A table of densities of states near the Fermi level for crystals that contain titanium

Below are calculated values of the densities of states near the Fermi level for 7 crystals that contain titanium, obtained with AM05 in SIESTA. The crystal structures had been relaxed beforehand with r2SCAN. The mean atomic mass needs no calculation, as it follows from the formula alone.

```json
[
  {"crystal": "TiHg (P4/nmm)", "DOS within 0.2 eV of the Fermi level (states/eV per atom)": 1.126, "mean atomic mass (u)": 124.23},
  {"crystal": "TiPd (P4/nmm)", "DOS within 0.2 eV of the Fermi level (states/eV per atom)": 1.049, "mean atomic mass (u)": 77.14},
  {"crystal": "TiWSiC (R3m)", "DOS within 0.2 eV of the Fermi level (states/eV per atom)": 0.730, "mean atomic mass (u)": 67.95},
  {"crystal": "Ti3Mo3Si4 (Amm2)", "DOS within 0.2 eV of the Fermi level (states/eV per atom)": 0.735, "mean atomic mass (u)": 54.38},
  {"crystal": "Ti3Nb3Si4 (Amm2)", "DOS within 0.2 eV of the Fermi level (states/eV per atom)": 0.394, "mean atomic mass (u)": 53.47},
  {"crystal": "Ti2NbVN4 (Pmmm)", "DOS within 0.2 eV of the Fermi level (states/eV per atom)": 0.561, "mean atomic mass (u)": 36.95},
  {"crystal": "ScTiO3 (R3m)", "DOS within 0.2 eV of the Fermi level (states/eV per atom)": 0.466, "mean atomic mass (u)": 28.16}
]
```

At one end of the range sits TiHg, whose density of states near the Fermi level is 1.126 states/eV per atom, and at the other end sits Ti3Nb3Si4, with 0.394 states/eV per atom. There is a general tendency for the density of states near the Fermi level to be higher where the mean atomic mass is higher.

TiWSiC and Ti3Mo3Si4 run against this tendency. Although the mean atomic mass of TiWSiC is higher, 67.95 u as against 54.38 u, its density of states near the Fermi level (0.730 states/eV per atom) is lower than that of Ti3Mo3Si4 (0.735 states/eV per atom). Although the mean atomic mass is almost identical for Ti3Mo3Si4 (54.38 u) and Ti3Nb3Si4 (53.47 u), the density of states near the Fermi level is 0.735 states/eV per atom for the former and 0.394 states/eV per atom for the latter.